Here we summarize r2SCAN calculations in the unnamed code of the electron mean free path at 300 K and density of states near the Fermi level for 11 crystals of two elements. The mean atomic mass is not a result of the calculations. It follows directly from the formula.

| crystal | electron mean free path at 300 K (nm) | mean atomic mass (u) | DOS within 0.2 eV of the Fermi level (states/eV per atom) |
|---|---|---|---|
| Cu2Pd (I4/mmm) | 51 | 78 | 0.3 |
| Al2Ir (P-62m) | 21 | 82 | 0.2 |
| YAl3 (Cu3Au type) | 18 | 42 | 0.3 |
| NbIr3 (P6_3/mmc) | 18 | 167 | 0.3 |
| NbMo5 (P4/mmm) | 15 | 95 | 0.5 |
| TiRh3 (Cu3Au type) | 7 | 89 | 0.8 |
| RhRu2 (CdI2 type) | 6 | 102 | 1.0 |
| PtIr (R-3m) | 5 | 194 | 1.3 |
| YS (rock salt) | 4 | 60 | 0.4 |
| AgRu3 (I4/mmm) | 2 | 103 | 1.3 |
| Zr3Hf (Cu3Au type) | 2 | 113 | 1.4 |

In general, crystals with a longer electron mean free path at 300 K have a lower density of states near the Fermi level, although the relation is only approximate. One exception is TiRh3, with an electron mean free path at 300 K of 7 nm and a density of states near the Fermi level of 0.8 states/eV per atom, compared with YS, with an electron mean free path at 300 K of 4 nm and a density of states near the Fermi level of 0.4 states/eV per atom. Its electron mean free path at 300 K is longer, but its density of states near the Fermi level is higher.